Computed formation energy and maximum atomic spin moment across crystals that contain lanthanum

All 12 crystals that contain lanthanum in the table were run with PBE in VASP 6.6.1, and the columns give formation energy and maximum atomic spin moment.

| crystal | formation energy (eV/atom) | max. spin moment of an atom (μB) |
|---|---|---|
| LaCoCu12 (Fm-3c) | -0.07 | 0.94 |
| La2Ni7As4 (Pmn2_1) | -0.67 | 0.00 |
| La2VFe16 (R3m) | 0.04 | 2.46 |
| LaGa4Fe9C (I4/mcm) | -0.23 | 2.23 |
| LaTiFe4Si4 (C2/m) | -0.48 | 0.16 |
| La3Co4Pt2Ge6 (P4mm) | -0.69 | 0.55 |
| LaFe12Si6 (R-3m) | -0.25 | 2.31 |
| LaMnFe (Imma) | 0.16 | 2.64 |
| LaV5P3 (Cmcm) | -0.82 | 0.00 |
| LaIn4Ni (Cmcm) | -0.40 | 0.00 |
| La7Fe4Ni12 (I-42m) | -0.22 | 2.27 |
| La2NiS4 (I4/mmm) | -1.50 | 0.70 |

- Mostly, the crystals with a larger maximum atomic spin moment also show a higher formation energy.
- Compare La2NiS4 with LaIn4Ni: La2NiS4 has the larger maximum atomic spin moment, 0.70 μB against 0.00 μB, while its formation energy of -1.50 eV/atom is lower than the -0.40 eV/atom of LaIn4Ni.
- If you take the 6 crystals that contain iron, their maximum atomic spin moment averages 2.01 μB, while the rest come to 0.36 μB.